We calculated minimum direct gap, electron affinity and ionisation energy for 10 films that contain lead with PBEsol, using GPAW 26.7.0. The table gives the results. The calculations use structures relaxed with PBE.

| crystal | crystal structure | film | minimum direct gap (eV) | electron affinity (eV) | ionisation energy (eV) |
|---|---|---|---|---|---|
| SiPbC2(11-20) | R3m | 6.8 Å | 0.3 | 3.60 | 3.793 |
| SrPbTe2(11-20) | R-3m | 7.1 Å | 0.5 | 3.51 | 4.027 |
| GePb(110) | zinc blende | 4.6 Å | 0.9 | 3.96 | 4.331 |
| SnPbTeSe(11-20) | R3m | 8.9 Å | 0.9 | 3.72 | 4.589 |
| Pb3TeSeS(11-20) | P3m1 | 8.9 Å | 1.2 | 3.71 | 4.848 |
| Pb2SeS(11-20) | R-3m | 8.6 Å | 1.3 | 3.38 | 4.635 |
| PbS(001) | rock salt | 12.0 Å | 1.3 | 3.23 | 4.509 |
| SnPbSe2(100) | P4/nmm | 4.3 Å | 1.4 | 3.38 | 4.650 |
| Cs2PbCl6(111) | Fm-3m | 18.8 Å | 1.5 | 5.48 | 6.949 |
| WPbO4(001) | I4_1/a | 9.2 Å | 3.2 | 4.15 | 7.274 |

The ionisation energy is highest for WPbO4(001), at 7.274 eV, and lowest for SiPbC2(11-20), at 3.793 eV. In most cases, the minimum direct gap increases as the ionisation energy does. Against this tendency, Pb3TeSeS(11-20) has a higher ionisation energy than Pb2SeS(11-20) (4.848 eV against 4.635 eV) and still a smaller minimum direct gap (1.2 eV against 1.3 eV).